We used VASP with r2SCAN to calculate the mean nearest-neighbour distances of 20 crystals that contain oxygen, and the table summarizes what came out. Unlike the other columns, the mean atomic mass comes straight from the chemical formula and was not calculated.

| crystal | mean nearest-neighbour distance (Å) | mean atomic mass (u) |
|---|---|---|
| ZrHfNbVO8 (I-4) | 1.9558 | 45.13 |
| Cu2H3ClO3 (P2_1/m) | 1.3346 | 23.73 |
| NaZnCO3F (P-6m2) | 1.6263 | 23.91 |
| K2SiO3 (Cmcm) | 2.0410 | 25.71 |
| TaFePb2O6 (C2/m) | 2.1192 | 74.72 |
| HfSnO4 (I4_1md) | 2.0664 | 60.20 |
| LaSc2BiO6 (P4/mmm) | 2.1903 | 53.38 |
| Ba2ScTiO6 (Fm-3m) | 2.1726 | 46.35 |
| SrSnO3 (I4/mcm) | 2.1646 | 50.87 |
| CrWO6 (Imma) | 1.7363 | 41.48 |
| Mg4ZnCdO6 (Cm) | 1.9808 | 30.92 |
| Ba2TiSnO6 (Amm2) | 2.1355 | 53.72 |
| CaZn3O4 (I-42m) | 2.0102 | 37.53 |
| V2SbAsO8 (P1) | 1.7785 | 35.55 |
| CdSnO3 (Cm) | 2.0894 | 55.82 |
| Bi2O3 (P-42_1c) | 2.1202 | 93.19 |
| AlAgO2 (P6_3/mmc) | 1.9643 | 41.71 |
| MgCd7O8 (Cm) | 2.1265 | 58.70 |
| CdTiO3 (R3c) | 1.9514 | 41.65 |
| Zr2VWO8 (Cmmm) | 1.9829 | 45.44 |

The mean atomic mass tends to follow the mean nearest-neighbour distance, being higher for most crystals whose mean nearest-neighbour distance is larger. Ba2ScTiO6 and HfSnO4 go against this tendency: with a mean nearest-neighbour distance of 2.1726 Å, Ba2ScTiO6 exceeds HfSnO4 (2.0664 Å) in this respect, yet its mean atomic mass, 46.35 u, is lower than that of HfSnO4, 60.20 u. A further case is K2SiO3 compared with ZrHfNbVO8: the mean nearest-neighbour distance of K2SiO3 is larger (2.0410 Å against 1.9558 Å), and still its mean atomic mass of 25.71 u is lower than the 45.13 u found for ZrHfNbVO8. CdSnO3 and Bi2O3 have nearly the same mean nearest-neighbour distance (2.0894 Å and 2.1202 Å), yet their mean atomic mass differs clearly, 55.82 u against 93.19 u.